For 8 crystals of 5 elements the calculated band gaps are given below. The calculations used WC and were run in SIESTA. The crystal structures had been relaxed with r2SCAN before these calculations. The mean atomic mass needs no calculation, since it follows from the formula of each crystal.

```
crystal         structure  mean atomic mass (u)  band gap (eV)
YSc2AlSi4O14           C2                    25           4.12
HfIn4Si2GeO14          Cm                    45           2.32
BaCaZrHfO6          F-43m                    54           3.30
BaSrZrHfO6           P4mm                    59           3.24
BaSrZrHfO6         P4/mmm                    59           3.21
NaLi2Lu3Rh3Sb3       Imm2                   103           0.38
NiPd3Pt2SiGe2          Pm                   105           0.00
ZnAgAuGeTe4            P2                   119           0.00
```

Among the 5 crystals that contain oxygen, the mean band gap is 3.24 eV, compared with 0.13 eV for the remaining ones. There is a tendency for the mean atomic mass to go down as the band gap goes up, with some exceptions. Compare BaSrZrHfO6 (P4mm) and HfIn4Si2GeO14: band gap 3.24 eV and 2.32 eV, mean atomic mass 59 u and 45 u. Here the crystal with the larger band gap has the higher mean atomic mass, against the trend.